# Crystals that contain gallium: volume per atom and shear modulus

Using SevenNet at the SevenNet-0 level, we obtain the volume per atom and shear modulus for 11 crystals that contain gallium. The table below summarizes them.

| crystal | volume per atom (Å³) | shear modulus (GPa) |
|---|---|---|
| Sc3GaInN5 (Cm) | 11.501 | 100.43 |
| Y3GaO6 (R3) | 13.560 | 57.21 |
| GaIn2BiO6 (R3) | 13.305 | 48.84 |
| LaGa2BiO6 (P-3m1) | 14.161 | 39.50 |
| Ga3BP4 (P-43m) | 18.106 | 36.54 |
| GaB3Sb2As2 (P3m1) | 18.046 | 34.72 |
| ScGa2InO6 (P1) | 12.479 | 33.53 |
| Al2GaBAs3N (Amm2) | 17.556 | 30.63 |
| Ga3InSb2P2 (Cm) | 26.409 | 18.39 |
| Ga2In3Sb2As3 (R3m) | 29.791 | 16.46 |
| Ga2GeS (I-42d) | 22.877 | 8.20 |

Crystals with a larger volume per atom mostly have a lower shear modulus. One exception concerns LaGa2BiO6 and ScGa2InO6: LaGa2BiO6 has the larger volume per atom, 14.161 Å³ compared with 12.479 Å³, but its shear modulus, 39.50 GPa, is higher than the 33.53 GPa of ScGa2InO6. Sc3GaInN5 shows the highest shear modulus in the table (100.43 GPa), while Ga2GeS shows the lowest (8.20 GPa).